We calculated the change in volume per atom and distance to the site's neighbours of 9 point defects in crystals that contain nitrogen with PET-OMat-S, using UPET 0.3.1, and collect the results here.

| crystal | crystal structure | defect | change in volume (%) | mean distance to neighbours (Å) |
|---|---|---|---|---|
| Mg2SiGeN4 | Pc | In-doped, cell of 32 atoms | 3.12 | 2.126 |
| Si3Ge3N8 | P-6 | Bi-doped, cell of 28 atoms | 4.25 | 2.139 |
| Sc5GaN6 | P-3m1 | 4.17% C | 0.44 | 2.191 |
| ZrHfN2 | P4/mmm | W-doped, −0.8% biaxial strain in the (001) plane, cell of 32 atoms | -0.61 | 2.241 |
| ZrNbN2 | P-3m1 | C-doped, cell of 32 atoms | 0.20 | 2.253 |
| ZrHf3N4 | Pm-3m | 6.25% C | 0.55 | 2.253 |
| Y2Sc2In3N7 | Imm2 | 7.14% C | 0.73 | 2.353 |
| Zr4CN3 | R-3m | 8.33% O | 0.09 | 2.366 |
| BaN2 | C2/c | 12.5% Zr | -3.62 | 2.743 |

In this table, Bi-doped Si3Ge3N8 has the largest change in volume per atom, at 4.25 %, and BaN2 with 12.5% Zr the smallest, at -3.62 %. The distance to the site's neighbours and the change in volume per atom tend to move in opposite directions, so a larger distance to the site's neighbours usually comes with a smaller change in volume per atom. The trend does not hold for Y2Sc2In3N7 with 7.14% C and W-doped ZrHfN2. With 2.353 Å against 2.241 Å, Y2Sc2In3N7 with 7.14% C has the larger distance to the site's neighbours, and still its change in volume per atom, at 0.73 %, is larger than that of W-doped ZrHfN2, at -0.61 %.